Density, formation energy and mean nearest-neighbour distance of crystals that contain aluminium

For 12 crystals that contain aluminium, we compute the density, formation energy and mean nearest-neighbour distance with PBEsol, using VASP, and collect the results in the table below. The mean atomic mass does not come from the calculations. It follows directly from the chemical formula.

```
crystal     structure  mean atomic mass (u)  density (g/cm³)  formation energy (eV/atom)  mean nearest-neighbour distance (Å)
LiAl7           P-6m2                    24            2.497                      −0.002                                2.836
LiLu4AlS8       F-43m                    71            5.350                      −1.830                                2.425
Al3Ga2InP6         Cm                    43            3.418                      −0.437                                2.370
AlAgCl4         P-42c                    46            2.655                      −1.205                                2.219
Al3BiO6            Cm                    39            5.598                      −2.411                                1.873
Al8Pt5Ru3       Pm-3m                    93           11.308                      −0.900                                2.605
AlGa5Sb6         P3m1                    92            5.338                      −0.103                                2.648
Sc2AlInS6          R3                    42            3.518                      −1.347                                2.452
YSc2AlN4         Fmmm                    33            4.753                      −1.676                                2.208
TiTa2Al9         Fmmm                    54            5.792                      −0.357                                2.694
ScAlN2         P4/nmm                    25            4.192                      −1.649                                2.014
Al3BSb4         P-43m                    72            4.580                       0.120                                2.464
```

Most crystals follow one pattern here: the larger the mean nearest-neighbour distance, the higher the formation energy. The trend breaks for TiTa2Al9 and Al3BSb4. Although the mean nearest-neighbour distance of TiTa2Al9 is larger (2.694 Å, compared with 2.464 Å for Al3BSb4), the formation energy of TiTa2Al9 is lower (−0.357 eV/atom, compared with 0.120 eV/atom). Sc2AlInS6 and Al3BSb4 have nearly the same mean nearest-neighbour distance (2.452 Å and 2.464 Å), but their formation energies differ clearly (−1.347 eV/atom and 0.120 eV/atom). The largest mean nearest-neighbour distance we find is that of LiAl7, 2.836 Å, and the smallest mean nearest-neighbour distance is that of Al3BiO6, 1.873 Å.